The table lists the elastic constant C11, elastic constant C33, Young's modulus and density of states near the Fermi level of 16 crystals that contain indium, calculated with PBEsol in the unnamed code.

| crystal | structure | C11 (GPa) | C33 (GPa) | Young's modulus (GPa) | DOS within 0.2 eV of the Fermi level (states/eV per atom) |
|---|---|---|---|---|---|
| Nb8In | I4/mmm | 207.7 | 253.9 | 113.46 | 1.03 |
| InCu2Au | P-3m1 | 121.3 | 199.8 | 61.49 | 0.30 |
| Ta3In | P4/mmm | 255.2 | 216.5 | 207.81 | 0.56 |
| InCuAu2 | P-6m2 | 138.6 | 155.7 | 50.41 | 0.25 |
| La4InTe3 | I4/mmm | 147.9 | 146.2 | 70.64 | 0.45 |
| In5Sb4As | R3m | 76.6 | 82.7 | 54.59 | 0.05 |
| In2AsP | P-4m2 | 104.4 | 84.2 | 73.71 | 0.40 |
| InNi3 | I4/mmm | 233.2 | 207.5 | 155.57 | 1.38 |
| Ga2InBi2P | P3m1 | 69.2 | 89.9 | 48.85 | 0.16 |
| InAu2 | I4/mcm | 170.5 | 117.1 | 87.58 | 0.29 |
| InAuSn2 | P4/mmm | 74.5 | 73.6 | 21.05 | 0.39 |
| In2BP3 | P3m1 | 102.9 | 194.8 | 83.23 | 0.03 |
| Y3Mg2In | P-3m1 | 108.9 | 120.0 | 74.13 | 0.96 |
| Ti2InGe | P6_3/mmc | 131.4 | 150.4 | 120.56 | 0.63 |
| InNiSn | I4/mmm | 140.8 | 193.9 | 106.98 | 0.40 |
| In2CoNi | P4/mmm | 180.3 | 188.8 | 144.94 | 0.51 |

Crystals with a higher Young's modulus tend to have a higher elastic constant C11 as well. In2BP3 runs against this trend: its Young's modulus is higher than that of InCuAu2 (83.23 GPa against 50.41 GPa), yet its elastic constant C11, at 102.9 GPa, is lower than the 138.6 GPa of InCuAu2. The 3 crystals that contain nickel have a mean Young's modulus of 135.83 GPa, the others 82.12 GPa. Of all entries, Ta3In has the highest Young's modulus, at 207.81 GPa, and InAuSn2 the lowest, at 21.05 GPa.